### Results for point defects in crystals that contain sulfur: substitution energy and maximum gap near the Fermi level

This memo collects calculated substitution energy and maximum gap near the Fermi level for 10 point defects in crystals that contain sulfur. The calculations were run with PBEsol in GPAW 26.7.0.

| crystal | crystal structure | defect | substitution energy (eV) | max. gap near the Fermi level (eV) |
|---|---|---|---|---|
| K3NaS2O8 | P-3m1 | Rb-doped, cell of 42 atoms | 0.147 | 5.483 |
| Sr2GeS4 | P2_1/m | Ca-doped, cell of 28 atoms | 0.446 | 2.159 |
| ZnS | zinc blende | I-doped, cell of 32 atoms | 2.476 | 1.890 |
| Nb2W2MoS10 | – | Se-doped, sheet, cell of 30 atoms | 0.423 | 1.396 |
| Mg3Zn3SeS5 | P3m1 | Hg-doped, cell of 36 atoms | 1.156 | 1.390 |
| Cs2S3 | Cmc2_1 | Se-doped, cell of 30 atoms | 0.068 | 1.251 |
| Al2SeS | – | As-doped, sheet, cell of 36 atoms | 2.155 | 1.103 |
| Zn3CdSeS3 | R3m | Sb-doped, cell of 32 atoms | 2.717 | 1.102 |
| AlInS3 | R-3 | Si-doped, cell of 30 atoms | 2.227 | 0.950 |
| SnS2 | I4_1/amd | Lu-doped, cell of 24 atoms | −2.328 | 0.802 |

The largest maximum gap near the Fermi level in the table belongs to Rb-doped K3NaS2O8 (5.483 eV), and the smallest belongs to Lu-doped SnS2 (0.802 eV). In this table, the maximum gap near the Fermi level and the substitution energy show no clear relation to each other.

The defects are neutral, and their energies are given for atoms exchanged with the pure elements.